**Calculated change in volume per atom and distance to the site's neighbours for phosphorus-doped crystals**

The table lists the change in volume per atom and distance to the site's neighbours of 19 phosphorus-doped crystals. All values were calculated with SevenNet-0 in SevenNet.

| crystal | crystal structure | defect | change in volume (%) | mean distance to neighbours (Å) |
|---|---|---|---|---|
| AlHO2 | Pa-3 | P-doped, cell of 32 atoms | 12.274 | 1.444 |
| Na2LiC3N3O3 | Cm | P-doped, cell of 36 atoms | 8.429 | 1.614 |
| CsHSO4 | P2_1/c | P-doped, cell of 28 atoms | 6.313 | 2.100 |
| Re2MoO9 | Cmmm | P-doped, cell of 24 atoms | 5.097 | 2.160 |
| Al4C3 | R-3m | P-doped, +1.5% biaxial strain in the (0001) plane, cell of 28 atoms | 2.336 | 2.314 |
| ZnS | zinc blende | P-doped, cell of 32 atoms | 0.399 | 2.321 |
| Si7Ge | P-42m | P-doped, −2.25% biaxial strain in the (001) plane, cell of 32 atoms | -0.530 | 2.345 |
| Mg5ZnO6 | C2/m | P-doped, cell of 24 atoms | 7.339 | 2.349 |
| MgZn6CdO8 | Cm | P-doped, cell of 32 atoms | 3.389 | 2.371 |
| Si9Ge7 | P3m1 | P-doped, cell of 48 atoms | -0.264 | 2.377 |
| TiTaCN | R3m | P-doped, cell of 28 atoms | 2.540 | 2.379 |
| Hf3Ti2N5 | C2/m | P-doped, cell of 30 atoms | 2.936 | 2.382 |
| BaSi2 | Pnma | P-doped, cell of 24 atoms | -0.197 | 2.392 |
| GaAs | wurtzite | P-doped, cell of 36 atoms | -0.793 | 2.413 |
| ZnHgTeSe | R3m | P-doped, cell of 28 atoms | -2.182 | 2.443 |
| Ge2Sn | P-3m1 | P-doped, cell of 24 atoms | -0.709 | 2.474 |
| MgCdS2 | P3m1 | P-doped, cell of 36 atoms | 0.543 | 2.496 |
| CdS | wurtzite | P-doped, cell of 36 atoms | 0.437 | 2.507 |
| Si3GeSn2 | Imm2 | P-doped, cell of 30 atoms | 0.255 | 2.595 |

The distance to the site's neighbours and the change in volume per atom tend to move in opposite directions. A larger distance to the site's neighbours is mostly found with a smaller change in volume per atom. One exception is P-doped MgCdS2 compared with P-doped Si7Ge: P-doped MgCdS2 has the larger distance to the site's neighbours of the two (2.496 Å against 2.345 Å), yet its change in volume per atom is larger (0.543 % against -0.530 %).